We report the outward shift of the neighbours and defect formation energy of 11 point defects in crystals that contain silicon. Every value results from a calculation with r2SCAN in VASP 6.6.1.

| crystal | crystal structure | defect | mean outward shift of neighbours (Å) | defect formation energy (eV) |
|---|---|---|---|---|
| Si5Ge7N16 | P1 | Ge vacancy (site 6 of 7), cell of 27 atoms | 0.338 | 9.060 |
| MoSiC2 | R3m | C-on-Mo antisite, cell of 28 atoms | -0.215 | 1.900 |
| HfTiTa2Si8 | Pm | Ta vacancy (site 1 of 2), cell of 23 atoms | -0.094 | 1.228 |
| SiC | P3m1 | Si vacancy (site 5 of 5), cell of 39 atoms | 0.263 | 6.541 |
| TaSiC2 | R3m | Ta-on-Si antisite, cell of 28 atoms | 0.143 | -0.423 |
| Si5Ge | Cm | Si vacancy (site 4 of 10), cell of 35 atoms | -0.216 | 3.840 |
| VSiC2 | P3m1 | Si-on-C antisite (next to 4 V), cell of 32 atoms | 0.332 | 2.850 |
| W2MoSi6 | C222 | W vacancy, cell of 35 atoms | -0.077 | 2.482 |
| SiGe3 | C2/m | Si-on-Ge antisite (next to 2 Ge and 2 Si), cell of 32 atoms | -0.038 | 0.029 |
| MoSi4C5 | P3m1 | C-on-Si antisite (site 2 of 4), cell of 40 atoms | -0.171 | 4.260 |
| Si4Ge3Sn | Pmm2 | Sn vacancy, cell of 31 atoms | -0.373 | 3.075 |

With 9.060 eV, the Ge vacancy in Si5Ge7N16 reaches the highest defect formation energy of the set. The Ta-on-Si antisite in TaSiC2 marks the other end with -0.423 eV. The entries do not reveal a consistent dependence of the defect formation energy on the outward shift of the neighbours. Although the outward shift of the neighbours of the Ge vacancy in Si5Ge7N16 (0.338 Å) is close to that of the Si-on-C antisite in VSiC2 (0.332 Å), their defect formation energy differs clearly, at 9.060 eV and 2.850 eV.

The defects here are neutral. Their energies assume that atoms are exchanged with the pure elements.